We used UPET with PET-OMat-S to calculate the mean nearest-neighbour distance, elastic constant C13 and bulk modulus of 8 crystals of space group P4/mmm. The table shows what came out. Keep in mind that these calculations cannot show whether every one of these crystals can be made. Some are only known on paper.

```json
[
  {"crystal": "TaAlCu2", "mean nearest-neighbour distance (Å)": 2.59, "C13 (GPa)": 133.9, "bulk modulus (GPa)": 151.27},
  {"crystal": "La2VCuO6", "mean nearest-neighbour distance (Å)": 2.08, "C13 (GPa)": 133.3, "bulk modulus (GPa)": 164.26},
  {"crystal": "ScTaPd6", "mean nearest-neighbour distance (Å)": 2.78, "C13 (GPa)": 122.8, "bulk modulus (GPa)": 164.13},
  {"crystal": "FeCu", "mean nearest-neighbour distance (Å)": 2.48, "C13 (GPa)": 119.7, "bulk modulus (GPa)": 149.64},
  {"crystal": "Fe6GeSnC2", "mean nearest-neighbour distance (Å)": 2.04, "C13 (GPa)": 104.6, "bulk modulus (GPa)": 200.95},
  {"crystal": "In4CuPd", "mean nearest-neighbour distance (Å)": 2.78, "C13 (GPa)": 48.9, "bulk modulus (GPa)": 62.28},
  {"crystal": "Mn6GeSnC2", "mean nearest-neighbour distance (Å)": 2.08, "C13 (GPa)": 35.6, "bulk modulus (GPa)": 108.68},
  {"crystal": "Li2AlPTe", "mean nearest-neighbour distance (Å)": 2.54, "C13 (GPa)": 7.9, "bulk modulus (GPa)": 42.04}
]
```

In general, the elastic constant C13 and the bulk modulus go up together, although not in every case. This does not hold for TaAlCu2 and Fe6GeSnC2, though: the elastic constant C13 of TaAlCu2 is higher (133.9 GPa compared with 104.6 GPa), yet its bulk modulus is lower than that of Fe6GeSnC2 (151.27 GPa compared with 200.95 GPa). Looking at the elastic constant C13, the two ends are TaAlCu2 (133.9 GPa) and Li2AlPTe (7.9 GPa).